## Calculated band gap, effective electron mass and effective hole mass of crystals that contain sulfur

For 7 crystals that contain sulfur I computed band gap, effective electron mass and effective hole mass at the LDA+SOC level in GPAW. The table gives the values. I took the crystal structures from a previous relaxation with PBE+D3(BJ).

```
crystal            band gap (eV)  electron mass (mₑ)  hole mass (mₑ)
HfSnS4 (P-3m1)              0.71                0.42           0.715
MoS2 (P6_3/mmc)             0.68                0.56           0.705
WMoS4 (P-6m2)               0.68                0.52           0.671
ZnSnS2 (Cm)                 0.92                0.25           0.324
GaInS2 (P-6m2)              0.77                0.14           0.279
Ga3InSe2S2 (P3m1)           0.71                0.11           0.226
Ga3InSe3S (P3m1)            0.46                0.10           0.211
```

Comparing the effective hole mass with the band gap, I find no consistent pattern. The largest value of band gap in this set, 0.92 eV, is that of ZnSnS2. The smallest, 0.46 eV, is that of Ga3InSe3S.